**Maximum shift of a host atom and defect formation energy results for point defects in crystals that contain zinc**

The following maximum shift of a host atom and defect formation energy values were obtained from MACE calculations with MACE-MPA-0. The set comprised 15 point defects in crystals that contain zinc.

```
crystal	crystal structure	defect	max. shift of a host atom (Å)	defect formation energy (eV)
ZnPb	CsCl type	O interstitial, cell of 33 atoms	0.610	-1.97
ThZn4	I4/mmm	Zn vacancy (5-fold site), −1.5% biaxial strain in the (001) plane, cell of 24 atoms	0.292	0.78
Zn4Te2SeS	P-42m	S interstitial, cell of 33 atoms	1.053	0.94
Zn3BN3	P4/mmm	N vacancy (6-fold site), cell of 27 atoms	0.396	0.99
ScTaZnRe	F-43m	Sc-on-Re antisite, cell of 32 atoms	0.130	1.50
ZnTe	I-4m2	Zn vacancy, +1.5% biaxial strain in the (001) plane, cell of 31 atoms	0.137	1.67
MgZnSe2	P3m1	Zn interstitial, cell of 37 atoms	0.153	1.71
ZnS	zinc blende	S vacancy, cell of 31 atoms	0.552	2.22
Zn2CdTe3	P3m1	Cd-on-Te antisite (next to 1 Cd and 3 Zn), cell of 24 atoms	0.093	2.42
Zn2SnO4	spinel	Zn-on-Sn antisite, cell of 28 atoms	0.067	2.65
MgZn2Te3	Pmm2	Mg vacancy, cell of 23 atoms	0.206	2.77
Y2ZnS4	spinel	S vacancy, cell of 27 atoms	1.260	3.87
MgZn3O4	Pm	Zn vacancy (site 3 of 3), cell of 31 atoms	0.265	4.31
MgZn2O3	Pmm2	O vacancy (site 2 of 4), cell of 23 atoms	0.307	4.75
MgZnO2	P3m1	Mg vacancy (site 3 of 3), cell of 47 atoms	0.373	6.72
```

The upper end of the defect formation energy range was 6.72 eV, for the Mg vacancy in MgZnO2. The lower end was -1.97 eV, for the O interstitial in ZnPb. The defect formation energy did not follow the maximum shift of a host atom in any evident way. The mean defect formation energy was 4.61 eV among the 4 crystals that contain oxygen and 1.54 eV among the rest.

Each defect was neutral, and the pure elements served as the reservoir for exchanged atoms in the energies.